Listed below are 13 crystals of three elements. For each, the formation energy, mean nearest-neighbour distance and density of states near the Fermi level were obtained by calculation with PBEsol in VASP 6.6.1.

```
crystal      structure  formation energy (eV/atom)  mean nearest-neighbour distance (Å)  DOS within 0.2 eV of the Fermi level (states/eV per atom)
Y3ZrN4            Cmmm                       -1.93                               2.3434                                                       0.14
Hf3PtSi4            Pm                       -0.68                               2.5779                                                       0.34
Ti2SnB        P6_3/mmc                       -0.56                               2.3853                                                       0.35
HfTiIr4          F-43m                       -0.52                               2.7136                                                       1.05
MgNi2Si       P6_3/mmc                       -0.48                               2.3823                                                       0.53
PtIrGe2         Pmn2_1                       -0.46                               2.4694                                                       0.15
TaCo2Rh         P4/mmm                       -0.37                               2.5982                                                       0.85
ScVH2             Pmmm                       -0.27                               1.8241                                                       0.56
Ag2PdSn           P3m1                       -0.05                               2.7582                                                       0.32
ScB4As5            R3m                       -0.03                               2.1250                                                       0.40
HgPtSi    half-Heusler                       -0.01                               2.6535                                                       0.48
Si5GeC4           Imm2                       -0.01                               1.9396                                                       0.10
Al2CuSn           P4mm                        0.05                               2.7151                                                       0.33
```

Of all crystals listed, HfTiIr4 has the highest density of states near the Fermi level (1.05 states/eV per atom) and Si5GeC4 the lowest (0.10 states/eV per atom). A relation between the density of states near the Fermi level and the mean nearest-neighbour distance is not apparent from these data.